The following table summarizes the formation energy and effective hole mass calculated for 10 crystals that contain copper, where every calculation used PBEsol in the unnamed plane-wave code.

```
crystal,formation energy (eV/atom),hole mass (mₑ)
Y2Cu2SeSO2 (Imma),-2.059,0.676
KNaY4Cu2S8 (Amm2),-1.707,0.643
Cs2CuBiCl6 (Fm-3m),-1.382,0.451
TiZnCuAgS4 (I-4),-0.722,1.779
ZnCu2SiSeS3 (Cm),-0.539,0.450
ZnCuAgSiS4 (I-4),-0.534,0.455
ZnCu2SiSe2S2 (C2),-0.485,0.351
Ga2CuPSeS (C222_1),-0.483,0.194
GaCuSiSe4 (I-4),-0.439,0.341
Cu2O (Pn-3m),-0.381,0.326
```

In general, a larger effective hole mass goes along with a lower formation energy in this set. Not all pairs follow the trend. For TiZnCuAgS4, the effective hole mass is larger than for KNaY4Cu2S8 (1.779 mₑ against 0.643 mₑ), while the formation energy of TiZnCuAgS4 (−0.722 eV/atom) is higher than that of KNaY4Cu2S8 (−1.707 eV/atom).